# Sheets that contain selenium: band gap and energy above the bulk

For each of 10 sheets that contain selenium, the band gap and energy above the bulk were calculated with PBE+D3(BJ) in the unnamed plane-wave code and entered in the table below.

```
crystal	form	band gap (eV)	energy above the bulk (J/m²)
Ga3InSe4	3 layers	1.074	0.306
In2SeS	4 layers	0.870	0.312
MgSbSe3	3 layers	0.934	0.374
ZrTeSe	3 layers	0.000	0.514
Sb2Se3	2 layers	0.756	0.549
HfTaSe4	2 layers	0.000	0.560
WSeS	5 layers	0.800	0.599
WMoSe3S	4 layers	0.510	0.605
NbWSe2S2	3 layers	0.000	0.694
PtSe2	3 layers	0.000	0.728
```

Sorting the table by energy above the bulk shows the band gap decreasing for the most part. An exception is WSeS: its energy above the bulk is higher than that of ZrTeSe (0.599 J/m² against 0.514 J/m²), yet its band gap is larger (0.800 eV against 0.000 eV). PtSe2 shows the highest energy above the bulk in the table (0.728 J/m²), Ga3InSe4 the lowest (0.306 J/m²).